# Calculated values of band gaps for crystals that contain sulfur

Using CP2K with PBE, the band gaps were calculated for 8 crystals that contain sulfur, and the table below presents them side by side. Unlike the other columns, the mean atomic mass is not computed from the calculations. It is fixed by the formula alone.

```
crystal,structure,mean atomic mass (u),band gap (eV)
MoSBr,F-43m,69,0.8
ZnHg2SeS2,I-4m2,102,0.0
AgBS2,R3m,46,0.5
TaVS5,I4mm,56,0.0
ZnCd3S4,P-43m,66,1.1
NbPS,Immm,52,0.0
InS,rock salt,73,0.0
ZrTiS4,Pmmn,45,0.6
```

The band gap does not appear to follow the mean atomic mass in any clear way for these crystals.